The table below holds calculated values of density, formation energy and lattice parameter c for 13 crystals of the WC type. All of them come from PET-OMat-S runs in UPET.

| crystal | density (g/cm³) | formation energy (eV/atom) | c (Å) |
|---|---|---|---|
| NbAs | 7.81 | −0.656 | 3.5026 |
| TaN | 14.77 | −1.195 | 2.8898 |
| TiN | 5.21 | −1.468 | 2.6934 |
| HfAl | 8.69 | −0.207 | 4.8265 |
| LiC | 1.91 | 1.542 | 3.3641 |
| GdN | 9.21 | −1.259 | 3.0915 |
| PtRu | 16.73 | 0.114 | 4.4483 |
| VN | 6.26 | −1.233 | 2.6485 |
| MgCd | 5.16 | −0.066 | 4.8839 |
| NbN | 7.99 | −1.146 | 2.8942 |
| HfN | 13.33 | −1.446 | 2.9062 |
| LuHf | 11.64 | 0.090 | 5.2548 |
| AuPt | 19.47 | 0.036 | 4.7852 |

The lattice parameter c peaks at 5.2548 Å for LuHf and bottoms out at 2.6485 Å for VN. A higher formation energy tends to go with a larger lattice parameter c. LiC breaks the pattern relative to HfAl. Its formation energy is higher (1.542 eV/atom against −0.207 eV/atom), and still its lattice parameter c is smaller (3.3641 Å against 4.8265 Å). VN 2.6485 Å, NbN 2.8942 Å, TaN 2.8898 Å: one element moves down its group, yet the lattice parameter c follows no single direction.